Calculated band gap and lattice parameter a of crystals of space group Pm-3m that contain fluorine

Each row gives the calculated band gap and lattice parameter a of one of 11 crystals of space group Pm-3m that contain fluorine (PBE, GPAW).

| crystal | band gap (eV) | a (Å) |
|---|---|---|
| Ca3NF3 | 2.2 | 4.81 |
| Mg3NF3 | 3.7 | 4.24 |
| Na4Br3F | 4.2 | 5.82 |
| Ca3MgF8 | 6.4 | 5.39 |
| Be3NF3 | 6.5 | 3.68 |
| Cu3NF3 | 0.0 | 4.22 |
| Na4BrF3 | 5.0 | 5.21 |
| Na4ClF3 | 5.5 | 5.05 |
| Na4Cl3F | 5.0 | 5.52 |
| CaMg3F8 | 6.1 | 5.14 |
| RbNa3F4 | 4.7 | 5.11 |

The largest lattice parameter a belongs to Na4Br3F (5.82 Å), the smallest to Be3NF3 (3.68 Å). Sorting by lattice parameter a gives no clear order in band gap. Averaged over the 4 crystals that contain nitrogen, the lattice parameter a is 4.24 Å, against 5.32 Å for the remainder. With lattice parameter a 4.24 Å for Mg3NF3 and 4.22 Å for Cu3NF3, the two are close, yet their band gaps differ clearly: 3.7 eV against 0.0 eV.